# Band gaps of crystals that contain gallium

Below are band gaps of 11 crystals that contain gallium. None of the values is measured. They were computed in GPAW 26.7.0 with HSE06@PBE. The geometries are PBEsol-relaxed. Mean atomic mass comes from the chemical formula, not from the calculations.

| crystal | structure | band gap (eV) | mean atomic mass (u) |
|---|---|---|---|
| Al2GaSbP2 | P3m1 | 0.8 | 51 |
| AlGa2InSb4 | Pmm2 | 0.8 | 96 |
| Ga5InSb3P3 | Pm | 0.8 | 77 |
| Ga6SbAsP4 | Cm | 1.5 | 62 |
| Al3GaIn8P12 | P1 | 1.9 | 60 |
| YGaN2 | Pmc2_1 | 2.3 | 47 |
| NbGaPb2O6 | P4/mmm | 2.7 | 67 |
| Zn2GaInO5 | P6_3/mmc | 3.1 | 44 |
| GaAlN2 | R-3m | 3.6 | 31 |
| Ga3AlN4 | P-43m | 3.6 | 37 |
| NbGaO4 | I-4m2 | 3.8 | 38 |

Sorting by band gap roughly reverses the order by mean atomic mass. The crystals with a larger band gap mostly show a lower mean atomic mass. Compare NbGaPb2O6 with Al2GaSbP2. The band gap of NbGaPb2O6 is larger, at 2.7 eV against 0.8 eV. The mean atomic mass of NbGaPb2O6 is higher, at 67 u against 51 u. This breaks the trend. The 4 crystals that contain antimony have a mean band gap of 1.0 eV. The others average 3.0 eV.